## Volume per atom and density computed for crystals of space group Pc

We used SevenNet 0.13.0 with SevenNet-l3i5 to calculate the volume per atom and density of 6 crystals of space group Pc, and the table summarizes what came out. The mean atomic mass is not a result of the calculations but follows directly from the formula.

| crystal | volume per atom (Å³) | mean atomic mass (u) | density (g/cm³) |
|---|---|---|---|
| Li2AlGaO4 | 10.829 | 21.82 | 3.35 |
| ZrTiO4 | 11.325 | 33.85 | 4.96 |
| HfSnS4 | 20.860 | 70.91 | 5.64 |
| HfVSe4 | 22.248 | 90.89 | 6.78 |
| TaNbP2 | 16.033 | 83.95 | 8.69 |
| Os2P2NCl | 14.472 | 81.98 | 9.41 |

- Across the table, the volume per atom ranges from 10.829 Å³ for Li2AlGaO4 to 22.248 Å³ for HfVSe4.
- On the whole, crystals with a higher mean atomic mass also tend to have a larger volume per atom, although the trend is not without exceptions.
- TaNbP2 and HfSnS4 go against this tendency: with a mean atomic mass of 83.95 u, TaNbP2 exceeds HfSnS4 (70.91 u) in this respect, yet its volume per atom, 16.033 Å³, is smaller than that of HfSnS4, 20.860 Å³.